### Calculated band gap, Poisson's ratio, volume per atom and bulk modulus of crystals of space group Fm-3m

In a series of Quantum ESPRESSO 7.5 calculations with PBE, the band gap, Poisson's ratio, volume per atom and bulk modulus were determined for 12 crystals of space group Fm-3m, and the table summarizes the outcome.

```
crystal	band gap (eV)	Poisson's ratio	volume per atom (Å³)	bulk modulus (GPa)
InW3	0.000	0.399	17.15	232.4
Tl2SiF6	5.007	0.383	18.11	19.0
Ta3Au	0.000	0.372	17.94	198.0
K2AlAgCl6	2.202	0.355	26.09	28.5
Rb2WI6	0.000	0.308	42.58	9.1
Rb2SiF6	6.953	0.304	17.91	17.1
Na3Bi	0.000	0.293	28.45	19.3
Rb2WBr6	0.000	0.292	34.31	10.0
Rb2WCl6	0.000	0.289	29.45	10.8
Na2TaNbO6	1.944	0.261	12.59	189.4
Na2LiAlF6	6.533	0.257	11.22	56.1
La6AlInN2	0.000	0.235	26.87	66.2
```

Crystals with a larger volume per atom tend to have a lower bulk modulus, although the trend is not strict. An exception to the trend appears when La6AlInN2 is compared with Rb2SiF6. The volume per atom of La6AlInN2, 26.87 Å³, is larger than that of Rb2SiF6, 17.91 Å³, and still its bulk modulus is higher, 66.2 GPa against 17.1 GPa. The comparison of Ta3Au with Rb2SiF6 shows that a similar volume per atom (17.94 Å³ and 17.91 Å³) can go along with a distinctly different bulk modulus (198.0 GPa and 17.1 GPa). For the 4 crystals that contain rubidium, the mean bulk modulus is 11.8 GPa, and for all other crystals in the table it is 101.1 GPa.

As a rule, PBE yields slightly larger volumes than measurement, which leads to slightly low densities.